Crystals that contain tungsten: Fermi velocity and formation energy

Listed below are 15 crystals that contain tungsten together with their Fermi velocity and formation energy. All values were obtained from PBE calculations performed in GPAW 26.7.0.

| crystal | structure | mean Fermi velocity (×10⁵ m/s) | formation energy (eV/atom) |
|---|---|---|---|
| TaWCO | P3m1 | 1.97 | -0.49 |
| WMoN2 | P-3m1 | 7.19 | -0.31 |
| TiRu2W | P4/mmm | 4.36 | -0.26 |
| PtW | Pmma | 3.88 | -0.23 |
| AlOs2W | Heusler | 3.29 | -0.12 |
| WB2 | P6/mmm | 7.23 | -0.09 |
| WN | I4/mmm | 3.58 | -0.08 |
| TaW2 | P-3m1 | 7.15 | -0.08 |
| TaW3 | R-3m | 7.44 | -0.07 |
| W2Mo | P-3m1 | 7.73 | 0.00 |
| WMo2 | P-3m1 | 7.42 | 0.00 |
| RuW | P4/mmm | 5.90 | 0.06 |
| AgW3 | Cmmm | 5.09 | 0.33 |
| RhW | CsCl type | 3.89 | 0.39 |
| WMoC2 | P3m1 | 3.21 | 0.39 |

PtW and RhW have nearly the same Fermi velocity (3.88 ×10⁵ m/s and 3.89 ×10⁵ m/s) but clearly different values of the formation energy (-0.23 eV/atom and 0.39 eV/atom). These data do not suggest a clear dependence of the formation energy on the Fermi velocity. For the 3 crystals that contain tantalum, the formation energy averages -0.21 eV/atom. The other crystals average 0.01 eV/atom.